The numbers below are calculated, not measured. They give mean nearest-neighbour distances for 12 crystals of space group Pmm2, from r2SCAN runs in VASP. The mean atomic mass isn't a calculated result. It follows from the formula.

```
crystal     mean nearest-neighbour distance (Å)  mean atomic mass (u)
Pb4Se3S                                   3.008                 137.2
In3Sb2P                                   2.685                 103.2
Cd4TeSe3                                  2.681                 101.8
HfNb2MoAs4                                2.615                  95.0
CoNi6Pt                                   2.461                  75.8
Si3Ge4Pb                                  2.439                  72.7
SiGe7                                     2.431                  67.1
HfNb3N4                                   2.211                  64.2
Ni8SiGe3                                  2.342                  59.6
MgSnS2                                    2.647                  51.8
MgGeSeC                                   2.146                  47.0
KScZr2O6                                  2.099                  36.2
```

- The mean nearest-neighbour distance ranges from 2.099 Å for KScZr2O6 to 3.008 Å for Pb4Se3S.
- Mean atomic mass and mean nearest-neighbour distance tend to go together. Where the mean atomic mass is higher, the mean nearest-neighbour distance is usually larger too.
- It doesn't hold for every pair. Si3Ge4Pb has a mean atomic mass of 72.7 u and MgSnS2 one of 51.8 u. Still, the mean nearest-neighbour distance of Si3Ge4Pb (2.439 Å) is smaller than that of MgSnS2 (2.647 Å).

These calculations do not show whether all of these crystals can be made. Some exist only on paper.